We used GPAW with rSCAN to calculate the band gap and effective electron mass of 8 crystals of three elements. The table shows what came out. The structures we used were relaxed beforehand with a different method, PBEsol.

```
crystal   structure  band gap (eV)  electron mass (mₑ)
Sb3AsS3         R3m          1.701                1.62
VInC2           R3m          0.705                0.70
Au4SO         P-43m          1.445                0.49
TaGaC2       P6_3mc          0.774                0.40
Sr4TeSe3      Pm-3m          2.407                0.37
AlInO3     P6_3/mmc          2.995                0.29
YGaN2          P3m1          1.317                0.16
GaIn3P4       P-43m          1.290                0.09
```

We looked for a link between the effective electron mass and the band gap, but in this table there is no clear one. On average, the band gap is 1.127 eV for the 3 crystals that contain gallium and 1.851 eV for the rest. The band gap ranges from 0.705 eV for VInC2 up to 2.995 eV for AlInO3.